I calculated the density of states near the Fermi level and Fermi velocity for 15 crystals that contain antimony with LDA, using Quantum ESPRESSO, and put the results in the table below. The atomic positions and cells were relaxed with PBEsol first, and the calculations here were run on those structures. The mean atomic mass column comes straight from the formula, not from the calculations.

```
crystal,structure,DOS within 0.2 eV of the Fermi level (states/eV per atom),mean atomic mass (u),mean Fermi velocity (×10⁵ m/s)
MgNi2Sb,Heusler,0.4,66,6.276
Ga2SbN,P-4m2,0.4,69,6.522
MnNi2Sb,Heusler,0.6,74,4.522
MnCu2Sb,Heusler,0.5,76,4.207
FeNiSbBr,P3m1,1.3,79,1.823
CuSbSe2,P3m1,0.5,86,3.996
CrSb,NiAs type,0.6,87,4.121
V2SbTe,P-6m2,0.9,88,2.039
Cr2SbTe,P-6m2,0.7,88,3.612
InNi2Sb,Heusler,0.5,88,4.832
Fe2SbTe,P-6m2,0.8,90,3.202
GaSb,I-4m2,0.4,96,12.124
GaSb,Cmcm,0.4,96,10.760
MnPd2Sb,Heusler,0.5,97,5.210
CdSnSb2,P3m1,0.3,119,3.589
```

As a rule, a higher density of states near the Fermi level goes along with a lower Fermi velocity in this table, though it doesn't hold for every pair. MnPd2Sb and CdSnSb2 go against it. The density of states near the Fermi level of MnPd2Sb is higher than that of CdSnSb2 (0.5 states/eV per atom and 0.3 states/eV per atom), but the Fermi velocity of MnPd2Sb is higher: 5.210 ×10⁵ m/s compared with 3.589 ×10⁵ m/s. The 3 crystals that contain gallium have a mean Fermi velocity of 9.802 ×10⁵ m/s. The rest come to 3.952 ×10⁵ m/s. Of all the crystals listed, GaSb (I-4m2) has the highest Fermi velocity and FeNiSbBr the lowest Fermi velocity: 12.124 ×10⁵ m/s and 1.823 ×10⁵ m/s, respectively.